All values in this table were calculated with PBEsol, using VASP 6.6.1. It covers the surface energy and density of states near the Fermi level of 19 films with (111) faces.

| crystal | crystal structure | film | surface energy (J/m²) | DOS within 0.2 eV of the Fermi level (states/eV per atom) |
|---|---|---|---|---|
| SrBi3(111) | Cu3Au type | 11.5 Å | 0.5 | 0.7 |
| La(111) | fcc | 11.8 Å | 0.8 | 1.7 |
| LaIn3(111) | Cu3Au type | 8.2 Å | 0.9 | 0.9 |
| ZnAg3(111) | Cu3Au type | 4.6 Å | 0.9 | 0.3 |
| Al2Cu(111) | antifluorite | 16.5 Å | 1.4 | 0.4 |
| MgPd3(111) | Cu3Au type | 6.8 Å | 1.5 | 1.1 |
| Cu(111) | fcc | 10.3 Å | 1.6 | 0.3 |
| CoSi2(111) | fluorite | 6.1 Å | 1.7 | 0.5 |
| Zr3Cd(111) | Cu3Au type | 7.6 Å | 1.7 | 1.5 |
| LaB6(111) | Pm-3m | 9.5 Å | 1.8 | 0.1 |
| Ru2P(111) | antifluorite | 9.5 Å | 2.1 | 1.3 |
| Co(111) | fcc | 8.0 Å | 2.4 | 0.8 |
| TiNi3(111) | Cu3Au type | 6.2 Å | 2.5 | 0.9 |
| Nb(111) | bcc | 12.3 Å | 2.6 | 1.1 |
| PtRu3(111) | Cu3Au type | 8.8 Å | 2.6 | 1.3 |
| Ir3Mo(111) | Cu3Au type | 6.7 Å | 2.7 | 0.7 |
| Ta(111) | bcc | 7.6 Å | 3.0 | 1.2 |
| NiW3(111) | Cu3Au type | 6.7 Å | 3.1 | 1.2 |
| W(111) | bcc | 14.6 Å | 3.9 | 0.4 |

No clear relation between the density of states near the Fermi level and the surface energy was found in this table. The surface energy ranged from 0.5 J/m² for SrBi3(111) to 3.9 J/m² for W(111).